Crystals of space group Fm-3m and their calculated density and mean nearest-neighbour distance

For 10 crystals of space group Fm-3m, the density and mean nearest-neighbour distance given here were obtained from SevenNet-0 calculations carried out with SevenNet. The mean atomic mass listed in the table is not a result of the calculations but follows directly from the chemical formula.

\begin{tabular}{lrrr}
\hline
crystal & density (g/cm³) & mean nearest-neighbour distance (Å) & mean atomic mass (u) \\
\hline
Cs2HfI6 & 4.64 & 3.1684 & 134 \\
Cs2LiInBr6 & 4.22 & 2.9752 & 87 \\
K2SeBr6 & 3.45 & 2.8417 & 71 \\
Fe3Mo & 8.89 & 2.5191 & 66 \\
Ba2YBiO6 & 6.69 & 2.3307 & 67 \\
Ca2ZrHfO6 & 5.24 & 2.2292 & 45 \\
Ba2CaMoO6 & 5.48 & 2.1993 & 51 \\
Sr2CuWO6 & 6.66 & 2.1292 & 52 \\
NaBiF6 & 3.57 & 2.0734 & 43 \\
ZrNiF6 & 3.25 & 2.0318 & 33 \\
\hline
\end{tabular}

In general, a higher mean atomic mass goes along with a larger mean nearest-neighbour distance in this set. The tendency does not hold for every pair. Sr2CuWO6 has the higher mean atomic mass (52 u against 45 u for Ca2ZrHfO6), yet its mean nearest-neighbour distance of 2.1292 Å is smaller than that of Ca2ZrHfO6, at 2.2292 Å. At one end of the range stands Cs2HfI6, whose mean nearest-neighbour distance of 3.1684 Å is the largest in the table, and at the other end ZrNiF6, with 2.0318 Å.

It should be kept in mind that calculations like these leave open whether all of the crystals can be made, as some exist only on paper.